**Data brief: densities of states near the Fermi level of crystals of space group Pmmn**

For 10 crystals of space group Pmmn, the densities of states near the Fermi level were calculated with LDA using GPAW. The results are tabulated below. The crystal structures had been relaxed with PBEsol before these calculations. The mean atomic mass column followed directly from each formula and was not calculated.

| crystal | mean atomic mass (u) | DOS within 0.2 eV of the Fermi level (states/eV per atom) |
|---|---|---|
| ZnCuO2 | 40.2 | 0.70 |
| TiNiSi2 | 40.7 | 0.34 |
| RuB2 | 40.9 | 0.21 |
| NbNi3 | 67.2 | 0.64 |
| Ni3Mo | 68.0 | 0.79 |
| Ni3Ru | 69.3 | 1.81 |
| Ni3Sb | 74.5 | 0.72 |
| TaNi3 | 89.3 | 0.61 |
| Ag3Sn | 110.6 | 0.26 |
| InAu2Sb | 157.6 | 0.32 |

Ni3Ru had the highest density of states near the Fermi level, at 1.81 states/eV per atom, and RuB2 the lowest, at 0.21 states/eV per atom. Across the entries, the density of states near the Fermi level and the mean atomic mass varied without a clear pattern between them. The mean density of states near the Fermi level was 0.82 states/eV per atom for the 6 crystals that contain nickel and 0.37 states/eV per atom for all other entries.